The table below lists the defect formation energy and maximum shift of a host atom of 19 point defects in crystals that contain sulfur, as calculated with PET-OMat-S+D3(BJ) in UPET 0.3.1.

| crystal | crystal structure | defect | defect formation energy (eV) | max. shift of a host atom (Å) |
|---|---|---|---|---|
| BiSb3Te3S3 | Cm | Sb interstitial, cell of 31 atoms | 1.7 | 0.9 |
| Mg2SeS | P-4m2 | S-on-Se antisite, cell of 32 atoms | −0.6 | 0.1 |
| Se5S | C2 | Se vacancy (site 3 of 3), cell of 35 atoms | 1.1 | 0.5 |
| Ga8Se7S | P3m1 | S-on-Ga antisite (site 8 of 8), cell of 48 atoms | 2.1 | 0.6 |
| PtSnS4 | P2/m | Sn vacancy, cell of 23 atoms | 4.5 | 0.6 |
| WMoSe2S2 | P-6m2 | Se interstitial, cell of 25 atoms | 3.4 | 1.0 |
| W2Mo2Se7S | P3m1 | Se-on-W antisite (next to 6 Se), cell of 36 atoms | 4.3 | 0.2 |
| HfSn2SeS5 | P3m1 | Hf interstitial, cell of 37 atoms | −2.2 | 0.3 |
| CuIrGeS4 | Imma | S-on-Ir antisite, cell of 28 atoms | 3.0 | 0.1 |
| Ga4TeSe2S | P3m1 | Ga-on-Te antisite, cell of 32 atoms | 1.8 | 0.4 |
| In2SeS | P-3m1 | In-on-S antisite, cell of 32 atoms | 3.0 | 0.2 |
| WMoS4 | R3m | S vacancy (site 4 of 4), cell of 23 atoms | 3.4 | 0.1 |
| NbS2Cl2 | C2/m | Li interstitial, cell of 31 atoms | −1.6 | 0.1 |
| Zr2TiSe4S2 | P3m1 | Se vacancy (site 1 of 4), cell of 35 atoms | 3.2 | 0.0 |
| ZnS | P6_3mc | S vacancy (site 3 of 4), cell of 47 atoms | 3.8 | 0.6 |
| Al2SeS | P-6m2 | Se vacancy, cell of 31 atoms | 3.1 | 0.2 |
| GaInSeS | P3m1 | In interstitial, cell of 33 atoms | 1.1 | 0.5 |
| GaS | P6_3/mmc | S vacancy, +0.8% biaxial strain in the (0001) plane, cell of 31 atoms | 1.7 | 0.2 |
| ZrSnSe2S2 | P3m1 | Zr-on-Sn antisite, cell of 24 atoms | −2.7 | 0.1 |

- No crystal in the table exceeds the Sn vacancy in PtSnS4 in defect formation energy, which reaches 4.5 eV there, and none falls below the Zr-on-Sn antisite in ZrSnSe2S2, at −2.7 eV.
- Ordering the crystals by maximum shift of a host atom does not bring any evident order to their defect formation energy.
- The 3 crystals that contain tin have a mean defect formation energy of −0.1 eV, the others one of 2.2 eV.

The defect energies are for neutral defects, with atoms exchanged with the pure elements.